# Volume per atom and density of crystals with the cubic perovskite structure that contain hydrogen

The table below lists the volume per atom and density of 13 crystals with the cubic perovskite structure that contain hydrogen, calculated with PBEsol in VASP. No calculation is needed for the mean atomic mass, which is fixed by the formula of each crystal.

| crystal | volume per atom (Å³) | density (g/cm³) | mean atomic mass (u) |
|---|---|---|---|
| MgNiH3 | 7.26 | 3.936 | 17.2 |
| CaCuH3 | 9.08 | 3.901 | 21.3 |
| KCuH3 | 9.87 | 3.554 | 21.1 |
| CaPdH3 | 9.95 | 4.992 | 29.9 |
| NaMnH3 | 10.08 | 2.668 | 16.2 |
| CuPbH3 | 10.17 | 8.937 | 54.8 |
| SrCuH3 | 10.19 | 5.027 | 30.8 |
| BaCuH3 | 11.45 | 5.915 | 40.8 |
| NaHgH3 | 12.19 | 6.174 | 45.3 |
| RbMnH3 | 12.64 | 3.768 | 28.7 |
| RbMgH3 | 13.45 | 2.786 | 22.6 |
| BaInH3 | 15.22 | 5.568 | 51.0 |
| KSnH3 | 15.85 | 3.371 | 32.2 |

Of all entries, CuPbH3 has the highest density, at 8.937 g/cm³, while NaMnH3 has the lowest density, at 2.668 g/cm³. Where a crystal has a higher mean atomic mass than another, its density is in most cases higher as well. Exceptions exist, such as KSnH3 compared with MgNiH3. The mean atomic mass of KSnH3 (32.2 u) is higher than that of MgNiH3 (17.2 u), but its density (3.371 g/cm³) is lower than 3.936 g/cm³. The lower density of KSnH3 compared with MgNiH3 is due to the larger volume per atom (15.85 Å³, against 7.26 Å³). This outweighs the heavier atoms of KSnH3, because density is mean atomic mass over volume per atom. A steady increase in density is seen when one element is replaced by the next one down its group: CaCuH3 3.901 g/cm³, SrCuH3 5.027 g/cm³, BaCuH3 5.915 g/cm³.